We calculate the mean nearest-neighbour distance and effective hole mass of 15 crystals of four elements with PBEsol, using VASP 6.6.1, and collect the results in the table below.

```
crystal      structure  mean nearest-neighbour distance (Å)  hole mass (mₑ)
Zr3TiPd4Sn4      P-43m                               2.7007             0.7
Mg4Zn4Se3S5        R3m                               2.3914             0.4
Sc4AlBN6          P3m1                               1.9124             2.3
LiGaSeS           P2/c                               2.5046             0.6
AlGa4InP6           R3                               2.3689             0.3
KSc2AgS4          P2/m                               2.6318             0.4
Zn2Be3Cd2S7        R3m                               2.2052             0.7
Rb2Tl2BrCl5       I4mm                               2.8092             0.6
CaZr3Pb2O9        P4mm                               2.1199             0.8
KLaTiO4           I4mm                               2.1022             2.0
ScPbSe2I         I-4m2                               2.7659             2.3
Ga2In2AsP3          Pm                               2.4217             0.1
Zn3PbTe2Se2         Pm                               2.5667             0.5
KYMgH6            P3m1                               2.0227             0.4
Na5YSe2S2         P2_1                               2.7386             1.8
```

This set of crystals shows no clear link between effective hole mass and mean nearest-neighbour distance. Of all entries, Rb2Tl2BrCl5 shows the largest mean nearest-neighbour distance (2.8092 Å) and Sc4AlBN6 the smallest (1.9124 Å).